**Crystals of three elements, calculated density and volume per atom**

Values of density and volume per atom for 12 crystals of three elements are given below. They were calculated with the unnamed plane-wave code at the rVV10 level. The mean atomic mass is not a calculated result. It follows from the formula.

```
crystal         density (g/cm³)  volume per atom (Å³)  mean atomic mass (u)
NiPt2Se6 (R-3)              8.2                20.835                 102.5
SnPbO2 (I-4m2)              7.5                19.740                  89.5
PtWS4 (P2/m)                7.1                19.714                  84.5
ZrMoTe4 (P2/m)              6.8                28.309                 116.3
Ga2GeTe4 (R3m)              6.0                28.521                 103.2
MoSeS (P-3m1)               5.8                19.886                  69.0
SnSO4 (Pnma)                4.3                13.849                  35.8
TiClO (Pmmn)                3.3                16.412                  33.1
MnZnCl4 (C2/m)              3.3                22.202                  43.7
Si5GeC4 (P3m1)              3.3                13.271                  26.1
Si6GeC5 (P3m1)              3.2                12.849                  25.1
H3CCl (P2_1/c)              1.4                12.102                  10.1
```

Where the density is higher, the mean atomic mass is mostly higher too. An exception: NiPt2Se6 has a higher density than ZrMoTe4 (8.2 g/cm³ against 6.8 g/cm³), yet its mean atomic mass of 102.5 u is lower than the 116.3 u of ZrMoTe4. ZrMoTe4 has the heavier atoms, yet it is less dense than NiPt2Se6. Its atoms take up more room: 28.309 Å³ per atom against 20.835 Å³. Density is the mean atomic mass divided by the volume per atom, so the larger volume outweighs the heavier atoms. Splitting the table, the 3 crystals that contain carbon average 2.6 g/cm³ in density. The others average 5.8 g/cm³. The highest density is found for NiPt2Se6, with 8.2 g/cm³. The lowest is found for H3CCl, with 1.4 g/cm³.